The table below lists the density and mean nearest-neighbour distance of 17 crystals of four elements, calculated with PBE in Quantum ESPRESSO.

| crystal | density (g/cm³) | mean nearest-neighbour distance (Å) |
|---|---|---|
| BaMgS2O7 (Ama2) | 3.81 | 1.7338 |
| SrSnB2O6 (R-3) | 4.39 | 1.5697 |
| BaAlGeH (P3m1) | 4.54 | 2.1649 |
| Sr2CaTi2O7 (I4mm) | 4.55 | 2.0933 |
| KLiPbN2 (P-4m2) | 4.85 | 2.3595 |
| BaCaTi2O6 (Fm-3m) | 4.93 | 2.1444 |
| Cd6TeSe2S3 (P3m1) | 5.05 | 2.6200 |
| Ti8V2C3N3 (P3m1) | 5.07 | 2.2020 |
| Mg2GeSnO6 (R3) | 5.13 | 1.9775 |
| SrCaCu2O4 (I4/mmm) | 5.15 | 2.1128 |
| Ca2LiReO6 (Fm-3m) | 5.31 | 2.0574 |
| Sr2HfTiO6 (Fm-3m) | 6.26 | 2.1572 |
| Sr2SnPbO6 (I4/m) | 6.81 | 2.2026 |
| Ba3HfSn2O9 (P-3m1) | 7.32 | 2.2634 |
| TaReSb2O8 (I-4) | 7.73 | 1.9607 |
| FeRuBi2O6 (R3) | 8.69 | 2.0872 |
| NiPdPt2Si4 (Pm) | 9.55 | 2.3923 |

Of all entries, Cd6TeSe2S3 has the largest mean nearest-neighbour distance (2.6200 Å) and SrSnB2O6 the smallest (1.5697 Å). Sorting the entries by density gives no recognizable pattern in the mean nearest-neighbour distance. Although the density of Cd6TeSe2S3 (5.05 g/cm³) is close to that of Mg2GeSnO6 (5.13 g/cm³), their mean nearest-neighbour distance differs clearly, at 2.6200 Å and 1.9775 Å.